Point defects in crystals that contain scandium: outward shift of the neighbours, maximum shift of a host atom and maximum gap near the Fermi level

For 10 point defects in crystals that contain scandium, outward shift of the neighbours, maximum shift of a host atom and maximum gap near the Fermi level were calculated with PBE, using VASP 6.6.1. The table gives the results.

| crystal | crystal structure | defect | mean outward shift of neighbours (Å) | max. shift of a host atom (Å) | max. gap near the Fermi level (eV) |
|---|---|---|---|---|---|
| CuScO2 | P6_3/mmc | Cu-on-Sc antisite, cell of 32 atoms | 0.000 | 0.035 | 1.961 |
| ScAlGaN3 | P3m1 | Ga-on-Al antisite, cell of 24 atoms | 0.038 | 0.039 | 1.325 |
| ScN | rock salt | Sc vacancy, cell of 31 atoms | 0.127 | 0.127 | 0.382 |
| Sc2ZnO4 | R3m | Sc vacancy (5-fold site), cell of 27 atoms | 0.223 | 0.805 | 3.122 |
| LaScNb2O8 | I-4 | Nb vacancy (site 1 of 2), cell of 23 atoms | 0.514 | 0.887 | 1.925 |
| ScInCdO4 | Imma | Sc-on-Cd antisite, cell of 28 atoms | −0.174 | 0.192 | 1.979 |
| ScAl2Ga3N6 | P31m | Sc-on-Al antisite, cell of 36 atoms | 0.150 | 0.161 | 2.675 |
| Sc2GaN3 | P-3m1 | Ga vacancy, cell of 23 atoms | 0.117 | 0.117 | 1.059 |
| ScZnInO4 | R3m | Sc-on-In antisite, cell of 28 atoms | −0.050 | 0.058 | 1.971 |
| Sc2Al3In3N8 | Cm | In-on-Al antisite (site 3 of 3), cell of 32 atoms | 0.204 | 0.215 | 1.521 |

As a rule, where the outward shift of the neighbours is larger, the maximum shift of a host atom is larger too. Against the trend, the Ga-on-Al antisite in ScAlGaN3 has a larger outward shift of the neighbours than the Sc-on-Cd antisite in ScInCdO4, 0.038 Å against −0.174 Å, and a maximum shift of a host atom that is smaller, 0.039 Å against 0.192 Å. The Nb vacancy in LaScNb2O8 has the largest maximum shift of a host atom in the table, 0.887 Å. The Cu-on-Sc antisite in CuScO2 has the smallest, 0.035 Å.